### Calculated net spin moment per atom, mean nearest-neighbour distance and density of crystals that contain copper

The table below lists the net spin moment per atom, mean nearest-neighbour distance and density of 6 crystals that contain copper, calculated with r2SCAN in GPAW. Unlike the other columns, the mean atomic mass is derived from the formula rather than from the calculations.

| crystal | structure | net moment per atom (μB) | mean atomic mass (u) | mean nearest-neighbour distance (Å) | density (g/cm³) |
|---|---|---|---|---|---|
| ZnCuSn2O6 | R3 | 0.1 | 46.2 | 2.03 | 6.78 |
| TiCu3O4 | P2/m | 0.1 | 37.8 | 1.87 | 5.45 |
| CoCu2PbSe4 | I-42m | 0.3 | 88.6 | 2.43 | 6.29 |
| CeCuBi | half-Heusler | 0.3 | 137.5 | 2.91 | 9.03 |
| VCuBr2F | P2/m | 0.6 | 58.7 | 2.34 | 4.72 |
| CoCuRhIr | P3m1 | 0.8 | 104.4 | 2.58 | 13.33 |

At 2.91 Å, CeCuBi has the largest mean nearest-neighbour distance in the table, and TiCu3O4, at 1.87 Å, has the smallest. The ranking by mean atomic mass coincides with the ranking by mean nearest-neighbour distance for every crystal in the table.